Using FLEUR with PBE, the Fermi velocities were computed for 7 crystals that contain selenium. The table below summarises the results. Unlike the other columns, the mean atomic mass was taken from the formula rather than calculated.

| crystal | structure | mean Fermi velocity (×10⁵ m/s) | mean atomic mass (u) |
|---|---|---|---|
| CoPdSeO | R3m | 2.01 | 65 |
| CrAuSe2 | P-3m1 | 3.85 | 102 |
| CdSe | rock salt | 4.15 | 96 |
| LiPSe2 | P4/mmm | 4.27 | 49 |
| HgPbSe2 | R-3m | 4.47 | 141 |
| TaInSe2 | P-6m2 | 4.63 | 113 |
| HgPbTeSe | R3m | 4.90 | 154 |

No crystal in the table exceeded HgPbTeSe in Fermi velocity (4.90 ×10⁵ m/s), and none fell below CoPdSeO (2.01 ×10⁵ m/s). Crystals with a higher mean atomic mass tended to have a higher Fermi velocity as well. One exception was CrAuSe2, whose mean atomic mass of 102 u was higher than the 49 u of LiPSe2, while its Fermi velocity, 3.85 ×10⁵ m/s, was lower than that of LiPSe2, 4.27 ×10⁵ m/s.